The numbers below are calculated, not measured. They give effective electron mass, effective hole mass and mean nearest-neighbour distance for 10 crystals of space group R3m, from PBE+D3(BJ) runs in VASP. The mean atomic mass follows from the formula alone. The calculations don't give it.

```
crystal,mean atomic mass (u),electron mass (mₑ),hole mass (mₑ),mean nearest-neighbour distance (Å)
LiScH2F2,15,3.7,1.895,2.063
InBi2SbS6,85,0.2,0.634,2.702
ScAsTeSe2,81,1.0,0.620,2.716
SiPbN2,66,0.4,0.560,1.885
Al4Se3S,47,0.5,0.460,2.418
MgCdTe2,98,0.1,0.369,2.787
LuAgTeSe,122,0.3,0.230,2.864
ScSb3Te5S,108,0.2,0.181,2.910
In4Se3S,91,0.1,0.125,2.630
Bi2Te2Se,150,0.1,0.098,3.023
```

The mean nearest-neighbour distance ranges from 1.885 Å for SiPbN2 to 3.023 Å for Bi2Te2Se. If you sort by mean atomic mass, the mean nearest-neighbour distance mostly rises along with it. A higher mean atomic mass tends to mean a larger mean nearest-neighbour distance. The trend breaks for In4Se3S and ScAsTeSe2. Their mean atomic masses are 91 u and 81 u, their mean nearest-neighbour distances 2.630 Å and 2.716 Å. So In4Se3S has the higher mean atomic mass but a smaller mean nearest-neighbour distance.